VASP calculations with PBE gave the net spin moment per atom, density of states near the Fermi level, surface energy and work function of the 11 films with (001) faces that contain nickel in the table.

| crystal | crystal structure | film | net moment per atom (μB) | DOS within 0.2 eV of the Fermi level (states/eV per atom) | surface energy (J/m²) | work function (eV) |
|---|---|---|---|---|---|---|
| Ni3Pd2(001) | C2/m | 5.5 Å | 0.595 | 1.4 | 1.81 | 4.7 |
| Fe3Ni2(001) | C2/m | 16.5 Å | 1.847 | 0.9 | 2.25 | 4.6 |
| Fe3Ni4(001) | C2/m | 11.6 Å | 1.518 | 1.0 | 2.08 | 4.6 |
| NiPd(001) | Pmmn | 5.4 Å | 0.599 | 1.8 | 1.58 | 4.7 |
| Ni3Pt(001) | C2/m | 8.5 Å | 0.619 | 1.7 | 1.76 | 5.2 |
| Ni(001) | fcc | 5.3 Å | 0.708 | 1.7 | 2.22 | 4.9 |
| Fe2CoNi(001) | Cmcm | 8.2 Å | 2.014 | 0.9 | 2.01 | 4.7 |
| Fe2NiPt3(001) | P2/m | 19.8 Å | 1.314 | 1.0 | 1.79 | 5.1 |
| Ni3Pt2(001) | C2/m | 8.4 Å | 0.606 | 1.6 | 2.07 | 4.8 |
| Fe2Ni3(001) | Immm | 6.3 Å | 1.558 | 1.1 | 2.31 | 4.5 |
| Fe4Ni(001) | I4/mmm | 21.3 Å | 2.263 | 1.0 | 2.42 | 3.9 |

A larger net spin moment per atom generally goes with a lower density of states near the Fermi level here, though not in every case. Not every pair fits. Although the net spin moment per atom of Ni3Pt(001) is larger than that of Ni3Pd2(001) (0.619 μB, 0.595 μB), its density of states near the Fermi level, 1.7 states/eV per atom, is higher than the 1.4 states/eV per atom of Ni3Pd2(001). Ni3Pd2(001) and NiPd(001) have nearly the same net spin moment per atom (0.595 μB and 0.599 μB) but clearly different densities of states near the Fermi level (1.4 states/eV per atom and 1.8 states/eV per atom).